**Table of density, volume per atom and band gap for crystals that contain beryllium**

The table lists the density, volume per atom and band gap of 13 crystals that contain beryllium, as calculated with PBE+D3(BJ) in VASP 6.6.1.

| crystal | structure | density (g/cm³) | volume per atom (Å³) | band gap (eV) |
|---|---|---|---|---|
| BeO | P4_2/mnm | 2.914 | 7.13 | 7.266 |
| BeO | wurtzite | 3.027 | 6.86 | 7.676 |
| BeO | zinc blende | 3.032 | 6.85 | 6.891 |
| BeCdHgTe3 | P3m1 | 6.436 | 30.31 | 0.476 |
| BeSO4 | F-43m | 1.962 | 14.82 | 6.140 |
| BeSe | zinc blende | 4.373 | 16.71 | 2.581 |
| BeGeN2 | P-6m2 | 4.331 | 10.51 | 0.000 |
| ZnBe2CdSe4 | Cm | 5.136 | 20.68 | 1.891 |
| ZnBe2CdTe2Se2 | Cm | 5.407 | 23.38 | 1.368 |
| ZnBe5O6 | Cm | 3.739 | 7.64 | 4.140 |
| Be2BiCl | P3m1 | 5.362 | 20.32 | 0.000 |
| Be2AsI | P3m1 | 4.335 | 21.05 | 1.242 |
| ZnBeTeSe | Pmm2 | 5.241 | 22.25 | 1.439 |

The density of BeCdHgTe3, 6.436 g/cm³, is the highest value in the table. At the other end, 1.962 g/cm³ is obtained for BeSO4. When the crystals are compared by volume per atom, those with the larger values are mostly found to have a higher density too. BeSO4 and BeO (zinc blende) go against this. Although the volume per atom of BeSO4 (14.82 Å³) is larger than that of BeO (zinc blende) (6.85 Å³), a lower density is obtained for BeSO4: 1.962 g/cm³ against 3.032 g/cm³. Mean atomic mass divided by volume per atom gives the density. When u and Å³ are used, multiplication by 1.6605 yields g/cm³. The 5 crystals that contain oxygen have a mean density of 2.935 g/cm³, the others one of 5.078 g/cm³.